**Calculated minimum direct gap and electron affinity of films that contain carbon**

We calculated the minimum direct gap and electron affinity of 7 films that contain carbon with PBE+D3, using VASP, and collect the results here. The structures used here come from an earlier relaxation with PBE.

<table>
<tr><th>crystal</th><th>crystal structure</th><th>film</th><th>minimum direct gap (eV)</th><th>electron affinity (eV)</th></tr>
<tr><td>Si2PbC3(100)</td><td>Imm2</td><td>9.8 Å</td><td>0.55</td><td>4.84</td></tr>
<tr><td>Si4GeC3(010)</td><td>Cm</td><td>8.1 Å</td><td>0.83</td><td>4.23</td></tr>
<tr><td>SiCO4(110)</td><td>C222_1</td><td>13.5 Å</td><td>3.12</td><td>5.54</td></tr>
<tr><td>SiC(10-10)</td><td>P6_3mc</td><td>10.7 Å, H-capped</td><td>2.57</td><td>2.42</td></tr>
<tr><td>Si3SnC4(11-20)</td><td>P3m1</td><td>8.1 Å</td><td>0.33</td><td>4.66</td></tr>
<tr><td>Si2GeC(11-20)</td><td>R3m</td><td>3.6 Å</td><td>1.07</td><td>4.13</td></tr>
<tr><td>Si3C(11-20)</td><td>R3m</td><td>3.4 Å</td><td>1.07</td><td>4.23</td></tr>
</table>

The electron affinity is largest for SiCO4(110), with 5.54 eV, and smallest for SiC(10-10), with 2.42 eV. In this table there is no clear relation between the minimum direct gap and the electron affinity.